Films that contain phosphorus: ionisation energy, minimum direct gap and electron affinity

Below are 17 films that contain phosphorus. For each one the table gives the ionisation energy, minimum direct gap and electron affinity, as calculated with HSE06@PBE in GPAW. Before these calculations, the crystal structures were relaxed with PBEsol.

<table>
<tr><th>crystal</th><th>crystal structure</th><th>film</th><th>ionisation energy (eV)</th><th>minimum direct gap (eV)</th><th>electron affinity (eV)</th></tr>
<tr><td>BPC2(110)</td><td>P222_1</td><td>5.7 Å</td><td>4.7</td><td>0.5</td><td>4.24</td></tr>
<tr><td>Al2AsP(11-20)</td><td>R3m</td><td>5.9 Å</td><td>5.9</td><td>1.0</td><td>4.91</td></tr>
<tr><td>AlGa4As4P(010)</td><td>Cm</td><td>6.0 Å</td><td>5.5</td><td>1.4</td><td>4.68</td></tr>
<tr><td>GaP(110)</td><td>zinc blende</td><td>5.8 Å</td><td>5.8</td><td>1.5</td><td>4.82</td></tr>
<tr><td>AlGaPN(010)</td><td>Cm</td><td>8.7 Å</td><td>5.3</td><td>1.7</td><td>3.60</td></tr>
<tr><td>GaInP2(100)</td><td>Pmn2_1</td><td>10.0 Å</td><td>5.7</td><td>1.7</td><td>3.98</td></tr>
<tr><td>InP(10-10)</td><td>wurtzite</td><td>7.2 Å</td><td>5.6</td><td>1.8</td><td>3.73</td></tr>
<tr><td>Al2GaP3(11-20)</td><td>P3m1</td><td>9.7 Å</td><td>6.1</td><td>1.9</td><td>4.40</td></tr>
<tr><td>AlGa4InAs2P4(010)</td><td>Cm</td><td>11.9 Å</td><td>5.6</td><td>2.1</td><td>4.13</td></tr>
<tr><td>GaIn2P3(100)</td><td>Imm2</td><td>8.1 Å</td><td>5.7</td><td>2.1</td><td>3.69</td></tr>
<tr><td>InBAsP(100)</td><td>Pmn2_1</td><td>3.7 Å</td><td>5.8</td><td>2.2</td><td>3.84</td></tr>
<tr><td>Al3Ga2AsP4(010)</td><td>Cm</td><td>7.8 Å</td><td>6.0</td><td>2.2</td><td>4.00</td></tr>
<tr><td>Ga2InP3(11-20)</td><td>P3m1</td><td>7.9 Å</td><td>5.8</td><td>2.3</td><td>3.82</td></tr>
<tr><td>AlGa2P3(100)</td><td>I-4m2</td><td>7.7 Å</td><td>6.0</td><td>2.6</td><td>3.96</td></tr>
<tr><td>AlInP2(010)</td><td>Cm</td><td>4.0 Å</td><td>6.3</td><td>2.9</td><td>3.40</td></tr>
<tr><td>Zn2PI(11-20)</td><td>R3m</td><td>6.0 Å</td><td>6.2</td><td>2.9</td><td>3.33</td></tr>
<tr><td>B4PN3(010)</td><td>Cm</td><td>6.8 Å</td><td>6.2</td><td>3.7</td><td>3.04</td></tr>
</table>

Of all entries, AlInP2(010) has the highest ionisation energy at 6.3 eV, and BPC2(110) has the lowest ionisation energy at 4.7 eV. There is a general tendency for the ionisation energy to be higher in crystals whose minimum direct gap is larger. Counterexample: AlGa4InAs2P4(010), minimum direct gap 2.1 eV, ionisation energy 5.6 eV, against Al2AsP(11-20), minimum direct gap 1.0 eV, ionisation energy 5.9 eV. The minimum direct gap is larger for AlGa4InAs2P4(010), the ionisation energy lower.